Listed below are 14 films with (10-10) faces with their electron affinity and band gap, each worked out in ABINIT with PBEsol.

```json
[
  {"crystal": "Sr2MgH5Cl(10-10)", "crystal structure": "–", "film": "9 Å, Cl at the surface", "electron affinity (eV)": 1.868, "band gap (eV)": 2.1},
  {"crystal": "LiBr(10-10)", "crystal structure": "wurtzite", "film": "10.7 Å", "electron affinity (eV)": 2.196, "band gap (eV)": 4.9},
  {"crystal": "LiAgF2(10-10)", "crystal structure": "R-3m", "film": "5.1 Å", "electron affinity (eV)": 4.484, "band gap (eV)": 1.3},
  {"crystal": "Sr2MgH6(10-10)", "crystal structure": "–", "film": "9 Å, H at the surface", "electron affinity (eV)": 1.252, "band gap (eV)": 1.5},
  {"crystal": "LiAuF6(10-10)", "crystal structure": "R-3", "film": "4.3 Å", "electron affinity (eV)": 7.540, "band gap (eV)": 0.4},
  {"crystal": "TiSiC2(10-10)", "crystal structure": "P6_3mc", "film": "14.0 Å", "electron affinity (eV)": 4.376, "band gap (eV)": 0.5},
  {"crystal": "GaP(10-10)", "crystal structure": "wurtzite", "film": "10.0 Å", "electron affinity (eV)": 3.890, "band gap (eV)": 1.3},
  {"crystal": "Sr2MgH5I(10-10)", "crystal structure": "–", "film": "9 Å, I at the surface", "electron affinity (eV)": 3.193, "band gap (eV)": 1.8},
  {"crystal": "Li3N(10-10)", "crystal structure": "P6/mmm", "film": "9.4 Å", "electron affinity (eV)": 1.936, "band gap (eV)": 0.9},
  {"crystal": "Li3P(10-10)", "crystal structure": "P6_3/mmc", "film": "3.6 Å", "electron affinity (eV)": 2.208, "band gap (eV)": 0.9},
  {"crystal": "BP(10-10)", "crystal structure": "wurtzite", "film": "8.3 Å", "electron affinity (eV)": 4.518, "band gap (eV)": 0.6},
  {"crystal": "AlSb(10-10)", "crystal structure": "wurtzite", "film": "11.3 Å", "electron affinity (eV)": 3.913, "band gap (eV)": 1.0},
  {"crystal": "Si(10-10)", "crystal structure": "P6_3/mmc", "film": "13.3 Å, H-capped", "electron affinity (eV)": 3.891, "band gap (eV)": 0.6},
  {"crystal": "Al5InSeC3S2(10-10)", "crystal structure": "–", "film": "10 Å, In at the surface", "electron affinity (eV)": 3.691, "band gap (eV)": 0.9}
]
```

The band gap ranges from 0.4 eV for LiAuF6(10-10) up to 4.9 eV for LiBr(10-10). As a rule of thumb, the band gap tends to be smaller where the electron affinity is larger. There are exceptions.

LiAgF2(10-10) goes against this: its electron affinity is larger than that of Li3N(10-10) (4.484 eV against 1.936 eV), yet its band gap is larger (1.3 eV against 0.9 eV). LiBr(10-10) and Li3P(10-10) are almost twins in electron affinity (2.196 eV and 2.208 eV) but not in band gap, where they reach 4.9 eV and 0.9 eV.